Crystals of space group I-43m that contain rhenium: lattice parameter a, formation energy and net spin moment per atom

With PBE in VASP, we calculate the lattice parameter a, formation energy and net spin moment per atom of 6 crystals of space group I-43m that contain rhenium and list them below. The column of mean atomic mass needs no calculation. We read it off the formula.

```
crystal        mean atomic mass (u)  a (Å)  formation energy (eV/atom)  net moment per atom (μB)
TiCr4Re24                    162.93  9.580                        0.01                       0.3
AlNi4Re24                    163.13  9.542                        0.01                       0.0
TiMn4Ru12Re12                128.10  9.505                       -0.02                       0.0
Fe12Re12W5                   131.86  9.311                        0.11                       0.7
Al5Co12Re12                  106.09  9.214                        0.00                       0.3
Mn12Re12WMo4                 119.36  9.191                       -0.07                       0.0
```

We find the largest lattice parameter a for TiCr4Re24, at 9.580 Å, and the smallest lattice parameter a for Mn12Re12WMo4, at 9.191 Å. Crystals with a higher mean atomic mass mostly have a larger lattice parameter a as well. Compare AlNi4Re24 and TiCr4Re24. The mean atomic mass of AlNi4Re24 is higher, 163.13 u against 162.93 u, but its lattice parameter a is smaller: 9.542 Å against 9.580 Å.